Results for point defects in crystals that contain oxygen: maximum shift of a host atom, defect formation energy and outward shift of the neighbours

The table below lists the maximum shift of a host atom, defect formation energy and outward shift of the neighbours I have calculated so far for 10 point defects in crystals that contain oxygen, using SevenNet-l3i5 in SevenNet 0.13.0.

```
crystal    crystal structure                                      defect  max. shift of a host atom (Å)  defect formation energy (eV)  mean outward shift of neighbours (Å)
BaSrNb2O6             P4/mmm   O vacancy (site 2 of 3), cell of 29 atoms                           0.15                         5.727                                -0.155
HfTiO4                P2_1/m         Ti-on-Hf antisite, cell of 24 atoms                           0.14                         1.294                                -0.082
TaNbAl2O8               Pnc2         Al-on-Nb antisite, cell of 48 atoms                           0.08                         3.916                                -0.040
SiGe3O8                 P2/m   O vacancy (site 4 of 4), cell of 47 atoms                           0.22                         4.098                                 0.042
BaZrO3      cubic perovskite                 O vacancy, cell of 34 atoms                           0.12                         6.216                                 0.053
Ge3PbO8                 Immm  Ge vacancy (site 1 of 2), cell of 23 atoms                           0.14                         9.810                                 0.130
GaInO3              P6_3/mmc                Ga vacancy, cell of 29 atoms                           0.17                         8.877                                 0.163
BaHfSO2                 P4mm                 O vacancy, cell of 29 atoms                           0.20                         6.587                                 0.200
PbSbBrO2                I4mm         Pb-on-Sb antisite, cell of 25 atoms                           0.27                        -0.403                                 0.261
LuGaO3                    Cm  Ga vacancy (4-fold site), cell of 29 atoms                           0.49                         7.822                                 0.293
```

The Ga vacancy in LuGaO3 comes out with the largest maximum shift of a host atom in the table, 0.49 Å, while the smallest maximum shift of a host atom, 0.08 Å, belongs to the Al-on-Nb antisite in TaNbAl2O8. On the whole, a larger outward shift of the neighbours is mostly found in the crystals whose maximum shift of a host atom is larger. I note an exception in the O vacancy in BaSrNb2O6 compared with the O vacancy in BaZrO3: its maximum shift of a host atom is larger (0.15 Å versus 0.12 Å), while its outward shift of the neighbours is smaller (-0.155 Å versus 0.053 Å). The defect energies are for atoms exchanged with the pure elements, and all defects are neutral.